### Computed density of states near the Fermi level, distance to the site's neighbours and change in volume per atom for a set of point defects in crystals that contain aluminium

Each of the 10 point defects in crystals that contain aluminium in the table has its density of states near the Fermi level, distance to the site's neighbours and change in volume per atom from a calculation with PBEsol, run in VASP 6.6.1.

```
crystal   crystal structure                                           defect  DOS within 0.4 eV of the Fermi level (states/eV per atom)  mean distance to neighbours (Å)  change in volume (%)
TiAl6Mo              P4/mmm                       Hg-doped, cell of 32 atoms                                                        0.4                             2.83                  1.28
MnAlGe               P4/nmm                       Sb-doped, cell of 24 atoms                                                        0.6                             2.72                  2.07
MnAl2Ni3             P4/mmm                       Ga-doped, cell of 24 atoms                                                        0.5                             2.61                  2.39
Al6Cu2Pt              P-3m1                                         4.17% Si                                                        0.3                             2.46                 -0.51
TaAl3                I4/mmm                        V-doped, cell of 36 atoms                                                        0.2                             2.78                 -0.75
NbAl2Ru               I-4m2                       Ag-doped, cell of 32 atoms                                                        0.6                             2.81                  1.23
AlMoB                  Cmcm                                           10% Ga                                                        0.2                             2.33                 -0.07
ZrAl6W                 C2/m  8.33% Sn, +1% biaxial strain in the (001) plane                                                        0.3                             2.91                  1.19
Al4NiCu                P3m1                       Si-doped, cell of 24 atoms                                                        0.4                             2.37                 -0.84
MgAl2Cu                Cmcm                       Cd-doped, cell of 32 atoms                                                        0.3                             2.89                  0.95
```

The change in volume per atom and the density of states near the Fermi level tend to rise together: a larger change in volume per atom usually comes with a higher density of states near the Fermi level. The tendency does not hold for AlMoB with 10% Ga and Si-doped Al4NiCu. The change in volume per atom of AlMoB with 10% Ga is larger (-0.07 % against -0.84 %), but its density of states near the Fermi level is lower (0.2 states/eV per atom against 0.4 states/eV per atom). The 3 crystals that contain copper have a mean change in volume per atom of -0.13 %, the others one of 1.05 %. Ga-doped MnAl2Ni3 has the largest change in volume per atom in the table, 2.39 %, and Si-doped Al4NiCu has the smallest, at -0.84 %.